### Summary of Debye temperature and c-axis phonon-limited hole mobility at 300 K in crystals that contain nitrogen

For 9 crystals that contain nitrogen, we calculated the Debye temperature and c-axis phonon-limited hole mobility at 300 K with PBEsol, using Quantum ESPRESSO 7.5, and collect the results here. The mobility also draws on other calculations: HSE06 bands from VASP, and GGA electron–phonon couplings from Quantum ESPRESSO.

| crystal | structure | elastic Debye temperature (K) | c-axis phonon-limited hole mobility at 300 K (cm²/(V s)) |
|---|---|---|---|
| AlIn2N3 | P3m1 | 453.9 | 15 |
| Ca2ZnN2 | I4/mmm | 478.5 | 16 |
| ScGa2N3 | I-4m2 | 509.6 | 102 |
| AgPN2 | I-42d | 544.1 | 39 |
| YScIn2N4 | R3m | 559.8 | 60 |
| ScAl2N3 | I-4m2 | 671.3 | 27 |
| GaAlN2 | P3m1 | 725.6 | 21 |
| GaB2PN2 | I-4m2 | 949.5 | 142 |
| B2PN | P-4m2 | 1302.9 | 190 |

Of all entries, B2PN has the highest Debye temperature, at 1302.9 K, and AlIn2N3 the lowest, at 453.9 K. Looking across the table, Debye temperature and c-axis phonon-limited hole mobility at 300 K mostly move together, a higher Debye temperature usually meaning a higher c-axis phonon-limited hole mobility at 300 K. Compare GaAlN2 and ScGa2N3: GaAlN2 has the higher Debye temperature, 725.6 K against 509.6 K, yet its c-axis phonon-limited hole mobility at 300 K of 21 cm²/(V s) is lower than the 102 cm²/(V s) found for ScGa2N3. Taken as a group, the 3 crystals that contain phosphorus have a mean Debye temperature of 932.2 K, while the others have one of 566.5 K.